# Computed change in volume per atom and distance to the site's neighbours for a set of indium-doped crystals

Using SevenNet at the SevenNet-l3i5 level, we have calculated the change in volume per atom and distance to the site's neighbours of 17 indium-doped crystals. The results are collected in the table below.

| crystal | crystal structure | defect | change in volume (%) | mean distance to neighbours (Å) |
|---|---|---|---|---|
| ZnCdSe2 | R3m | In-doped, cell of 28 atoms | 0.02 | 2.635 |
| SnPb2Se3 | P-3m1 | In-doped, cell of 24 atoms | -0.39 | 3.048 |
| SrTiO3 | cubic perovskite | In-doped, cell of 40 atoms | 2.76 | 2.098 |
| CdS | wurtzite | In-doped, cell of 36 atoms | -0.08 | 2.521 |
| MgCoGeO4 | Imma | In-doped, cell of 28 atoms | 3.56 | 2.161 |
| BaZrB2O6 | R-3 | In-doped, cell of 40 atoms | 1.00 | 2.186 |
| ZnCdO2 | P3m1 | In-doped, cell of 48 atoms | 0.24 | 2.104 |
| Ge | diamond | In-doped, cell of 32 atoms | 1.49 | 2.649 |
| Sn2Pb4Te5Se | P3m1 | In-doped, cell of 36 atoms | 0.13 | 3.221 |
| Hf3Si3N8 | R3 | In-doped, cell of 28 atoms | 2.51 | 2.209 |
| MoC | P6_3/mmc | In-doped, cell of 32 atoms | 1.55 | 2.324 |
| MgZn3O4 | P-4m2 | In-doped, cell of 32 atoms | 2.29 | 2.105 |
| Al4AsP3 | R3m | In-doped, cell of 32 atoms | 1.58 | 2.543 |
| TaW2C | R-3m | In-doped, cell of 28 atoms | 0.88 | 3.007 |
| AlP | zinc blende | In-doped, cell of 32 atoms | 1.51 | 2.547 |
| Sc2Ge2O7 | C2/m | In-doped, cell of 33 atoms | 2.73 | 2.046 |
| Cu2AuSn3 | P6_3/mmc | In-doped, cell of 36 atoms | -0.05 | 2.820 |

Across the table, the change in volume per atom spans from -0.39 % in In-doped SnPb2Se3 up to 3.56 % in In-doped MgCoGeO4. The change in volume per atom and the distance to the site's neighbours broadly move in opposite directions: where the former is larger, the latter is usually smaller. In-doped Al4AsP3 and In-doped ZnCdO2 run counter to this tendency. The change in volume per atom of In-doped Al4AsP3 (1.58 %) exceeds that of In-doped ZnCdO2 (0.24 %), whereas the distance to the site's neighbours of In-doped Al4AsP3 (2.543 Å) is larger than that of In-doped ZnCdO2 (2.104 Å). A mean change in volume per atom of -0.10 % is obtained for the 3 crystals that contain tin, as opposed to 1.57 % for the rest of the set.